This entry covers 6 crystals that contain rhenium. Their density of states near the Fermi level and Fermi velocity come from LDA calculations run in SIESTA. Unlike the other columns, the mean atomic mass is not computed but simply read off from the formula.

| crystal | structure | DOS within 0.2 eV of the Fermi level (states/eV per atom) | mean atomic mass (u) | mean Fermi velocity (×10⁵ m/s) |
|---|---|---|---|---|
| Ni2ReSn | Heusler | 1.49 | 106 | 1.9 |
| PtReSb | half-Heusler | 1.77 | 168 | 2.4 |
| ReTe2 | CdI2 type | 0.86 | 147 | 2.8 |
| AlFeRe2 | Pmmm | 0.94 | 114 | 3.1 |
| Pt3Re | I4/mmm | 0.64 | 193 | 5.3 |
| Re2W | I4/mmm | 0.84 | 185 | 6.7 |

In general, where the density of states near the Fermi level is higher, the Fermi velocity is lower, with some exceptions. PtReSb does not fit this tendency. Its density of states near the Fermi level is higher than that of Ni2ReSn (1.77 states/eV per atom against 1.49 states/eV per atom), yet its Fermi velocity is higher (2.4 ×10⁵ m/s against 1.9 ×10⁵ m/s). Of all the crystals listed, Re2W comes out with the highest Fermi velocity (6.7 ×10⁵ m/s), while Ni2ReSn has the lowest (1.9 ×10⁵ m/s).